Results for crystals of space group I4/mmm: formation energy, density of states near the Fermi level and volume per atom

For this part of the work we calculated the formation energy, density of states near the Fermi level and volume per atom of 15 crystals of space group I4/mmm, using RPBE as implemented in SIESTA, and the results are collected in the table below.

```
crystal   formation energy (eV/atom)  DOS within 0.2 eV of the Fermi level (states/eV per atom)  volume per atom (Å³)
LiHf2                         0.1476                                                       0.57                 21.54
Hf2Ag                        −0.1086                                                       0.42                 21.35
ZnN2                          1.1010                                                       0.62                 21.19
Hf2Au                        −0.4402                                                       0.36                 21.03
BaCo2As2                     −0.5661                                                       0.69                 20.82
Hf2Pd                        −0.5067                                                       0.71                 20.05
Hf2Cu                        −0.1465                                                       0.50                 19.34
SrN2                         −0.5620                                                       0.57                 16.29
TaAl3                        −0.3222                                                       0.17                 16.03
V2O5                         −2.0593                                                       0.31                 15.82
Al3W                         −0.1009                                                       0.68                 15.33
Al3Mo                        −0.2591                                                       0.79                 15.29
CaN2                         −0.5368                                                       0.49                 13.61
Al2Co                        −0.4095                                                       0.52                 13.00
MgN2                          0.2478                                                       0.56                 10.54
```

The volume per atom and the formation energy do not appear to be connected in any clear way for these crystals. The largest volume per atom in the table belongs to LiHf2 (21.54 Å³), and the smallest to MgN2 (10.54 Å³). With RPBE, the calculated volumes are generally a little above the measured values, so the densities are somewhat underestimated.